Calculated band gap and electron affinity for films with (110) faces

SCAN calculations with VASP were performed for 19 films with (110) faces, and the resulting band gap and electron affinity are given in the table. The crystal structures were not relaxed in these calculations but taken from a prior relaxation with PBE.

| crystal | crystal structure | film | band gap (eV) | electron affinity (eV) |
|---|---|---|---|---|
| CsKF2(110) | P4/mmm | 11.7 Å | 5.2 | 0.366 |
| NaBr(110) | rock salt | 10.6 Å | 4.3 | 1.952 |
| Si2N2O(110) | Cmc2_1 | 18.9 Å | 4.2 | 2.795 |
| AlN(110) | zinc blende | 10.9 Å | 3.0 | 2.839 |
| KAg3Se2(110) | C2/m | 8.5 Å | 2.2 | 3.033 |
| AlCuS2(110) | I-42d | 9.4 Å | 1.7 | 3.987 |
| SiGe(110) | zinc blende | 11.9 Å, H-capped | 1.3 | 3.433 |
| YN(110) | rock salt | 6.9 Å | 1.2 | 1.743 |
| GaAs(110) | zinc blende | 12.2 Å | 1.0 | 4.093 |
| MgGeP2(110) | I-42d | 6.2 Å | 0.8 | 4.767 |
| InSb(110) | – | 9 Å, Sb at the surface | 0.7 | 3.961 |
| HgTe(110) | zinc blende | 7.1 Å | 0.7 | 4.359 |
| In2SbAs(110) | – | 9 Å, As at the surface | 0.6 | 4.231 |
| BP(110) | zinc blende | 11.3 Å | 0.5 | 5.280 |
| GaSb(110) | – | 11 Å, Sb at the surface | 0.5 | 4.173 |
| PbSe(110) | rock salt | 15.4 Å | 0.4 | 4.273 |
| Ga5Bi2Sb3(110) | – | 11 Å, Bi at the surface | 0.3 | 4.002 |
| PbS(110) | rock salt | 10.6 Å | 0.2 | 4.335 |
| TiPtSi(110) | half-Heusler | 10.4 Å | 0.2 | 4.192 |

The 3 crystals that contain nitrogen show a mean band gap of 2.8 eV, compared with 1.3 eV for the remaining ones. A larger electron affinity is generally accompanied by a smaller band gap, although the trend is not strict. An exception is provided by MgGeP2(110) and Ga5Bi2Sb3(110): MgGeP2(110) has the larger electron affinity (4.767 eV against 4.002 eV), yet its band gap is larger (0.8 eV against 0.3 eV).